This table gives calculated values of maximum atomic spin moments for 10 crystals that contain fluorine. The calculations were done with PBE+U in VASP. The mean atomic mass is included for comparison. It follows from the formula rather than from the calculations.

| crystal | structure | mean atomic mass (u) | max. spin moment of an atom (μB) |
|---|---|---|---|
| MnCoF4 | P-4m2 | 32 | 4.7 |
| Li2VOF5 | P3_1 | 20 | 0.0 |
| Ba2MnInF9 | P2_1 | 47 | 4.7 |
| TiFeO2F2 | C2/c | 29 | 3.8 |
| Cs2CoNiF6 | R3m | 50 | 2.8 |
| Na3Li2FeF8 | R-3m | 21 | 4.4 |
| VCdAg2F7 | Imma | 47 | 1.9 |
| MnTl5F9 | Pmc2_1 | 83 | 3.0 |
| Rb2MnInF6 | P-3m1 | 45 | 4.7 |
| VZnF5 | C2/c | 30 | 1.9 |

Sorting the table by mean atomic mass does not put the maximum atomic spin moment into any recognisable order. If we pick out the 3 crystals that contain vanadium, their average maximum atomic spin moment is 1.3 μB. For the others, it is 4.0 μB. It is worth remembering that not all of these crystals need to be makeable, and calculations of this kind cannot tell us which are. Some exist only on paper.